**Defect formation energy and maximum shift of a host atom for a set of silicon vacancies: calculated values**

The following table contains 16 silicon vacancies. For each, the defect formation energy and maximum shift of a host atom were computed with PET-OMat-S in UPET 0.3.1.

\begin{tabular}{lrrrr}
\hline
crystal & crystal structure & defect & defect formation energy (eV) & max. shift of a host atom (Å) \\
\hline
Nb2Si3C5 & Imm2 & Si vacancy (site 1 of 2), cell of 29 atoms & 3.2 & 0.509 \\
Si7C & Amm2 & Si vacancy (site 3 of 5), cell of 31 atoms & 2.1 & 0.615 \\
TaSiC2 & R3m & Si vacancy, cell of 27 atoms & 3.3 & 0.417 \\
Sr3CaSi8 & R32 & Si vacancy (site 2 of 2), cell of 23 atoms & 0.7 & 0.332 \\
Si3Ge3N8 & R-3m & Si vacancy (6-fold site), cell of 27 atoms & 9.0 & 0.145 \\
Si3Ge & Cm & Si vacancy (site 6 of 9), cell of 23 atoms & 3.0 & 0.816 \\
Si3Sn & R-3m & Si vacancy (next to 1 Si and 3 Sn), cell of 31 atoms & 1.4 & 0.542 \\
SiP2 & Pa-3 & Si vacancy, cell of 23 atoms & 2.5 & 0.057 \\
PdSi & Pnma & Si vacancy, cell of 31 atoms & 0.7 & 0.080 \\
SiO2 & C222\_1 & Si vacancy, cell of 35 atoms & 14.7 & 0.971 \\
Mo3Si & Pm-3n & Si vacancy, cell of 31 atoms & 3.5 & 0.026 \\
NiPdSi2 & P2\_1/m & Si vacancy (8-fold site), cell of 31 atoms & 1.1 & 0.135 \\
ZrSi & Pnma & Si vacancy, cell of 31 atoms & 0.6 & 0.071 \\
TiPtSi & I-4m2 & Si vacancy, −0.8\% biaxial strain in the (001) plane, cell of 23 atoms & 3.6 & 0.055 \\
Si2GeN4 & Pm & Si vacancy (site 1 of 4), cell of 27 atoms & 11.1 & 0.228 \\
Si4SnC5 & P3m1 & Si vacancy (site 2 of 4), cell of 39 atoms & 6.7 & 0.229 \\
\hline
\end{tabular}

No clear relation between the defect formation energy and the maximum shift of a host atom can be seen in this table. No crystal in the table exceeds the maximum shift of a host atom of the Si vacancy in SiO2, which is 0.971 Å, and none falls below that of the Si vacancy in Mo3Si, which is 0.026 Å. The defects considered are neutral. Their energies are given relative to the pure elements, with which atoms are exchanged.